Computed values of density of states near the Fermi level and work function for films with (001) faces

The 14 films with (001) faces in the table below are compared by their density of states near the Fermi level and work function, which were computed with CP2K at the LDA level. Before these calculations, the structures of the crystals had been relaxed with a different method, PBEsol.

```json
[
  {"crystal": "Zr2TiN3(001)", "crystal structure": "Immm", "film": "18.9 Å", "DOS within 0.2 eV of the Fermi level (states/eV per atom)": 0.5, "work function (eV)": 3.23},
  {"crystal": "TiN(001)", "crystal structure": "rock salt", "film": "10.5 Å", "DOS within 0.2 eV of the Fermi level (states/eV per atom)": 0.4, "work function (eV)": 3.34},
  {"crystal": "Fe(001)", "crystal structure": "bcc", "film": "4.3 Å", "DOS within 0.2 eV of the Fermi level (states/eV per atom)": 1.2, "work function (eV)": 3.40},
  {"crystal": "Mn2ZnS3(001)", "crystal structure": "Immm", "film": "21.4 Å", "DOS within 0.2 eV of the Fermi level (states/eV per atom)": 0.5, "work function (eV)": 3.91},
  {"crystal": "TiNiSi(001)", "crystal structure": "Pnma", "film": "7.0 Å", "DOS within 0.2 eV of the Fermi level (states/eV per atom)": 1.0, "work function (eV)": 4.05},
  {"crystal": "Al2Cu(001)", "crystal structure": "P2/m", "film": "13.1 Å", "DOS within 0.2 eV of the Fermi level (states/eV per atom)": 0.4, "work function (eV)": 4.36},
  {"crystal": "CoNiSiGe(001)", "crystal structure": "P2_1/m", "film": "11.7 Å", "DOS within 0.2 eV of the Fermi level (states/eV per atom)": 0.5, "work function (eV)": 4.40},
  {"crystal": "MoSi(001)", "crystal structure": "P2_13", "film": "9.7 Å", "DOS within 0.2 eV of the Fermi level (states/eV per atom)": 0.7, "work function (eV)": 4.56},
  {"crystal": "Fe2Co(001)", "crystal structure": "Fmmm", "film": "5.9 Å", "DOS within 0.2 eV of the Fermi level (states/eV per atom)": 1.0, "work function (eV)": 4.59},
  {"crystal": "Ni2SiGe(001)", "crystal structure": "P2_1", "film": "9.2 Å", "DOS within 0.2 eV of the Fermi level (states/eV per atom)": 0.3, "work function (eV)": 4.61},
  {"crystal": "V3Si4As2(001)", "crystal structure": "C222", "film": "19.3 Å", "DOS within 0.2 eV of the Fermi level (states/eV per atom)": 0.5, "work function (eV)": 4.69},
  {"crystal": "NiAs2(001)", "crystal structure": "Pnnm", "film": "8.8 Å", "DOS within 0.2 eV of the Fermi level (states/eV per atom)": 0.5, "work function (eV)": 4.87},
  {"crystal": "CoNiSi4(001)", "crystal structure": "C2/m", "film": "12.9 Å", "DOS within 0.2 eV of the Fermi level (states/eV per atom)": 0.4, "work function (eV)": 5.15},
  {"crystal": "Ni(001)", "crystal structure": "fcc", "film": "3.5 Å", "DOS within 0.2 eV of the Fermi level (states/eV per atom)": 1.8, "work function (eV)": 5.16}
]
```

Of all the crystals in the table, Ni(001) has the largest work function at 5.16 eV, while Zr2TiN3(001) has the smallest work function at 3.23 eV. The density of states near the Fermi level does not follow the work function in any obvious pattern across this set of crystals.